## Sheets that contain lead, calculated layer spacing and band gap

The table below lists layer spacing and band gap for 13 sheets that contain lead, calculated with rVV10 in the unnamed code.

```
crystal,form,layer spacing (Å),band gap (eV)
PbSeO3,3 layers,4.21,2.82
ZnPbO2,2 layers,4.41,0.73
PbO,3 layers,5.05,1.56
SnPb5O6,2 layers,5.08,1.49
SnPb3O4,2 layers,5.10,1.51
PbSnS2,2 layers,5.92,0.82
PbBr2,4 layers,6.23,2.32
Ti2PbBiO6,2 layers,6.37,0.00
GePbI2Br2,3 layers,6.64,1.91
CdPbTe2,2 layers,8.57,0.00
SnPbTeSe2,2 layers,10.02,0.00
GePbTeSe2,"parallel, Se over Pb",10.21,0.00
Si6GeSn2PbC6,2 layers,14.69,0.00
```

Averaged over the 3 crystals that contain tellurium, band gap is 0.00 eV. Over the other crystals it is 1.32 eV. The table shows a tendency for band gap to be smaller where layer spacing is larger. Compare PbBr2 and ZnPbO2: PbBr2 has the larger layer spacing (6.23 Å, 4.41 Å), yet its band gap of 2.32 eV is larger than that of ZnPbO2, 0.73 eV.